Data: density of states near the Fermi level and maximum shift of a host atom of point defects in crystals that contain copper

For each of 10 point defects in crystals that contain copper, the table gives density of states near the Fermi level and maximum shift of a host atom. These are r2SCAN results obtained with VASP.

| crystal | crystal structure | defect | DOS within 0.4 eV of the Fermi level (states/eV per atom) | max. shift of a host atom (Å) |
|---|---|---|---|---|
| Al2Cu | I4/mcm | N interstitial, cell of 25 atoms | 0.29 | 0.13 |
| NbAlCuRu | Pmmm | Cu-on-Nb antisite, cell of 32 atoms | 0.47 | 0.09 |
| Al5CuW2 | P4/mmm | H interstitial, cell of 33 atoms | 0.15 | 0.09 |
| TiAl4Cu | Cmmm | Al-on-Cu antisite, cell of 24 atoms | 0.47 | 0.08 |
| AlGaCu | half-Heusler | Cu-on-Ga antisite, cell of 24 atoms | 0.28 | 0.07 |
| Al4CuRu | P4/mmm | Al interstitial, cell of 25 atoms | 0.36 | 0.06 |
| Al6CuPt2 | P-3m1 | Al vacancy (next to 6 Al and 4 Pt), cell of 35 atoms | 0.34 | 0.06 |
| CuIr | P4/mmm | Cu vacancy, cell of 31 atoms | 1.35 | 0.05 |
| Al5Cu | P-3m1 | Cu-on-Al antisite (site 3 of 3), cell of 24 atoms | 0.38 | 0.04 |
| AlCu3 | Pmmn | Cu-on-Al antisite, cell of 32 atoms | 0.29 | 0.02 |

The N interstitial in Al2Cu has the largest maximum shift of a host atom in the table (0.13 Å), the Cu-on-Al antisite in AlCu3 the smallest (0.02 Å). No clear connection between maximum shift of a host atom and density of states near the Fermi level is apparent here.